# Results for crystals that contain aluminium: band gap and Young's modulus

For 8 crystals that contain aluminium, the band gap and Young's modulus were calculated with N12, using VASP 6.6.1, and the results are collected in the table.

| crystal | band gap (eV) | Young's modulus (GPa) |
|---|---|---|
| AlCd2AgSe4 (I-42m) | 0.89 | 48.1 |
| Al3BiAs2 (Imm2) | 0.57 | 88.9 |
| AlAuTe2 (I-42d) | 0.37 | 55.4 |
| Al3As2P (Imm2) | 1.48 | 114.8 |
| LiAlCd2Se4 (I-42m) | 1.72 | 46.4 |
| Al3SbAs2 (Imm2) | 1.07 | 96.8 |
| AlCd2AuSe4 (I-42m) | 0.31 | 45.8 |
| AlAgSiS4 (I-4) | 3.25 | 52.9 |

The Young's modulus and the band gap show no clear relation in this table. A mean Young's modulus of 100.2 GPa is found for the 3 crystals that contain arsenic, compared with 49.7 GPa for all others. LiAlCd2Se4 and AlCd2AuSe4 sit almost level in Young's modulus (46.4 GPa and 45.8 GPa), while their band gap values, 1.72 eV and 0.31 eV, are well apart.

The calculations describe each crystal as given, but they do not tell whether all of them can be made. Some of them exist only on paper.